Computed change in volume per atom and maximum gap near the Fermi level of point defects in crystals that contain arsenic

Listed: 15 point defects in crystals that contain arsenic, with their change in volume per atom and maximum gap near the Fermi level from PBEsol calculations in the unnamed plane-wave code.

| crystal | crystal structure | defect | change in volume (%) | max. gap near the Fermi level (eV) |
|---|---|---|---|---|
| AgHgAsS3 | Cc | 16.7% P | -0.92 | 0.54 |
| BeSnAs2 | I-42d | 10% In | -0.19 | 0.61 |
| ZnGeAs2 | I-42d | Si-doped, cell of 40 atoms | -0.49 | 0.25 |
| AlGa4InAs2P4 | Cm | Si-doped, cell of 36 atoms | 0.49 | 1.14 |
| Al4As3P | P-43m | 8.33% Sn | 1.73 | 0.61 |
| MgGeAs2 | I-42d | Cu-doped, cell of 40 atoms | -0.64 | 0.56 |
| Al4GaAs5 | Cm | Cd-doped, cell of 50 atoms | 0.68 | 1.27 |
| Ga2AsP | Pmn2_1 | Te-doped, cell of 32 atoms | 3.19 | 0.82 |
| AlGa4InAs6 | Cm | Si-doped, cell of 36 atoms | -0.13 | 0.41 |
| Al6Sb3As2P | P31m | 16.7% Se | -1.58 | 0.31 |
| AlAs | zinc blende | 3.7% Bi | 1.28 | 1.19 |
| AlInAsP | R3m | S-doped, +3% biaxial strain in the (0001) plane, cell of 28 atoms | 0.00 | 0.52 |
| Al4SbAs3 | P-42m | 3.12% Si, +1.5% biaxial strain in the (001) plane | -0.36 | 0.48 |
| Al3Ga2As5 | R3m | Si-doped, cell of 30 atoms | 0.21 | 0.56 |
| Al4Ga2As3P3 | P3m1 | Zn-doped, cell of 48 atoms | -0.20 | 0.99 |

- Range of the change in volume per atom: from -1.58 % for Al6Sb3As2P with 16.7% Se to 3.19 % for Te-doped Ga2AsP.
- Crystals with a larger change in volume per atom mostly have a larger maximum gap near the Fermi level as well.
- Counterexample: Si-doped AlGa4InAs6 and Cu-doped MgGeAs2. Change in volume per atom: -0.13 % and -0.64 %. Maximum gap near the Fermi level: 0.41 eV and 0.56 eV. So Si-doped AlGa4InAs6 has the larger change in volume per atom and yet the smaller maximum gap near the Fermi level.